This entry recorded the change in volume per atom and distance to the site's neighbours of 8 tungsten-doped crystals that contain nitrogen. All values were calculated at the PET-OMAD-S level with UPET.

\begin{tabular}{lrrrr}
\hline
crystal & crystal structure & defect & change in volume (\%) & mean distance to neighbours (Å) \\
\hline
ZrHfCN & R3m & W-doped, cell of 28 atoms & -1.49 & 2.267 \\
Hf2CN & R-3m & W-doped, cell of 28 atoms & -1.17 & 2.262 \\
Hf2InN & P6\_3/mmc & W-doped, cell of 32 atoms & -1.06 & 2.218 \\
ZrHfTiN3 & P3m1 & W-doped, cell of 24 atoms & -1.27 & 2.207 \\
Hf2NbN3 & P-3m1 & W-doped, cell of 24 atoms & -0.55 & 2.205 \\
TaNb2N3 & Amm2 & W-doped, cell of 30 atoms & -0.37 & 2.179 \\
TiNbCN & P4/mmm & W-doped, cell of 32 atoms & -0.51 & 2.154 \\
Ti4CN & Cmmm & W-doped, cell of 24 atoms & -0.11 & 2.087 \\
\hline
\end{tabular}

The table showed a tendency for crystals of larger distance to the site's neighbours to have a smaller change in volume per atom. The tendency did not hold for W-doped Hf2CN and W-doped ZrHfTiN3. With a larger distance to the site's neighbours (2.262 Å against 2.207 Å), W-doped Hf2CN nevertheless had the larger change in volume per atom of the two (−1.17 % against −1.27 %).

Although the distance to the site's neighbours of W-doped ZrHfTiN3 (2.207 Å) was close to that of W-doped Hf2NbN3 (2.205 Å), the change in volume per atom differed markedly between them, −1.27 % against −0.55 %. Of the crystals listed, W-doped Ti4CN had the largest change in volume per atom, −0.11 %, and W-doped ZrHfCN had the smallest change in volume per atom, −1.49 %. A mean change in volume per atom of −1.11 % was found for the 5 crystals that contain hafnium, compared with −0.33 % for the remainder.